### Density, volume per atom and density of states near the Fermi level for a set of crystals of space group R-3m

Listed here are density, volume per atom and density of states near the Fermi level for 11 crystals of space group R-3m. They were obtained from calculations with SIESTA 5.4.2 at the PBEsol level. The mean atomic mass requires no calculation beyond the formula of each crystal.

```json
[
  {"crystal": "Li3In2", "density (g/cm³)": 4.462, "volume per atom (Å³)": 18.6, "DOS within 0.2 eV of the Fermi level (states/eV per atom)": 0.2, "mean atomic mass (u)": 50},
  {"crystal": "Ge2Sn3", "density (g/cm³)": 5.421, "volume per atom (Å³)": 30.7, "DOS within 0.2 eV of the Fermi level (states/eV per atom)": 0.2, "mean atomic mass (u)": 100},
  {"crystal": "Mg2Ni3P", "density (g/cm³)": 5.637, "volume per atom (Å³)": 12.6, "DOS within 0.2 eV of the Fermi level (states/eV per atom)": 0.5, "mean atomic mass (u)": 43},
  {"crystal": "GaInTe2", "density (g/cm³)": 6.697, "volume per atom (Å³)": 27.3, "DOS within 0.2 eV of the Fermi level (states/eV per atom)": 0.4, "mean atomic mass (u)": 110},
  {"crystal": "SnSb3", "density (g/cm³)": 6.869, "volume per atom (Å³)": 29.3, "DOS within 0.2 eV of the Fermi level (states/eV per atom)": 0.4, "mean atomic mass (u)": 121},
  {"crystal": "ZnNiSe2", "density (g/cm³)": 7.128, "volume per atom (Å³)": 16.4, "DOS within 0.2 eV of the Fermi level (states/eV per atom)": 0.6, "mean atomic mass (u)": 71},
  {"crystal": "ZnPbTe2", "density (g/cm³)": 7.747, "volume per atom (Å³)": 28.3, "DOS within 0.2 eV of the Fermi level (states/eV per atom)": 0.2, "mean atomic mass (u)": 132},
  {"crystal": "HgSnSe2", "density (g/cm³)": 8.082, "volume per atom (Å³)": 24.5, "DOS within 0.2 eV of the Fermi level (states/eV per atom)": 0.3, "mean atomic mass (u)": 119},
  {"crystal": "NiCu4", "density (g/cm³)": 9.429, "volume per atom (Å³)": 11.0, "DOS within 0.2 eV of the Fermi level (states/eV per atom)": 0.5, "mean atomic mass (u)": 63},
  {"crystal": "NbAg", "density (g/cm³)": 9.703, "volume per atom (Å³)": 17.2, "DOS within 0.2 eV of the Fermi level (states/eV per atom)": 0.9, "mean atomic mass (u)": 100},
  {"crystal": "W3Mo", "density (g/cm³)": 17.144, "volume per atom (Å³)": 15.7, "DOS within 0.2 eV of the Fermi level (states/eV per atom)": 0.5, "mean atomic mass (u)": 162}
]
```

In this table the volume per atom is largest for Ge2Sn3 and smallest for NiCu4, with values of 30.7 Å³ and 11.0 Å³. In general, the volume per atom is smaller where the density of states near the Fermi level is higher. The relation is a tendency, not a rule. The tendency does not hold for SnSb3 compared with Li3In2. With a higher density of states near the Fermi level (0.4 states/eV per atom, against 0.2 states/eV per atom for Li3In2), SnSb3 has a larger volume per atom, 29.3 Å³ against 18.6 Å³. A further exception is NbAg. Its density of states near the Fermi level is higher than that of Mg2Ni3P (0.9 states/eV per atom against 0.5 states/eV per atom), yet its volume per atom is larger (17.2 Å³ against 12.6 Å³).